For 8 crystals that contain cadmium, the minimum direct gaps were calculated with LDA using SIESTA 5.4.2, and the results are given below. The calculations used crystal structures that had been relaxed beforehand with PBE+D3(BJ). The column for mean atomic mass follows from the formula of each crystal and does not depend on the calculations.

```
crystal     structure  mean atomic mass (u)  minimum direct gap (eV)
CdI2O6     P2_12_12_1                 51.36                     2.88
ZnCdSn2O4        P4mm                 59.90                     1.34
Cd3Sn5O8         Imm2                 66.17                     0.33
CdSn3O4          P4mm                 66.57                     1.16
CdSnO2           P4mm                 65.78                     1.05
Cd3Pb5O8         Imm2                 93.83                     1.31
MgCdSnO3         P4mm                 50.57                     1.33
CdPbSeS          P3m1                107.66                     0.30
```

As a tendency, the mean atomic mass decreases as the minimum direct gap increases, so crystals with a larger minimum direct gap mostly show a lower mean atomic mass. Cd3Pb5O8 and Cd3Sn5O8 break the pattern. The minimum direct gap is 1.31 eV for Cd3Pb5O8 and 0.33 eV for Cd3Sn5O8, yet the mean atomic mass of Cd3Pb5O8, 93.83 u, is higher than the 66.17 u of Cd3Sn5O8.